**Calculated surface energy and mean nearest-neighbour distance of films with (10-10) faces**

The following values are calculated, not measured: surface energy and mean nearest-neighbour distance for 16 films with (10-10) faces, obtained with MACE-MPA-0 in MACE 0.3.16.

```
crystal           crystal structure    film  surface energy (J/m²)  mean nearest-neighbour distance (Å)
ZrTa2C3(10-10)                P-3m1   8.3 Å                   3.37                               2.1199
GdMgGa(10-10)                 P-62m  18.8 Å                   1.19                               2.9029
NiCu(10-10)                    R-3m   5.0 Å                   1.91                               2.4436
AlGa5N6(10-10)                 P31m   9.5 Å                   1.58                               1.9005
HfRe2(10-10)               P6_3/mmc  13.6 Å                   2.65                               2.6929
Al5GaN6(10-10)                 P31m   9.4 Å                   2.09                               1.8643
AlCu(10-10)                    R-3m   6.4 Å                   1.00                               2.5181
NiS(10-10)                NiAs type  11.8 Å                   0.53                               2.3464
Ti2InN3(10-10)                P-3m1  10.6 Å                   1.12                               2.0005
Ti2CrN3(10-10)                P-3m1  10.3 Å                   2.44                               1.9812
NbN(10-10)                NiAs type   5.2 Å                   1.82                               2.1426
VGaC2(10-10)                 P6_3mc   5.7 Å                   1.11                               1.8902
TiNb2CN2(10-10)               P-3m1   8.1 Å                   2.21                               2.0610
AlN(10-10)                 wurtzite  16.3 Å                   2.01                               1.8732
FeGe(10-10)                  P6/mmm  14.3 Å                   1.60                               2.4487
Al2GaB3N6(10-10)               P31m   4.3 Å                   1.14                               1.5852
```

In this set of crystals, the surface energy and the mean nearest-neighbour distance do not appear to be related in any clear way. For AlGa5N6(10-10) the surface energy is 1.58 J/m², and for FeGe(10-10) it is 1.60 J/m², so the two are close. Their mean nearest-neighbour distances, however, are 1.9005 Å and 2.4487 Å.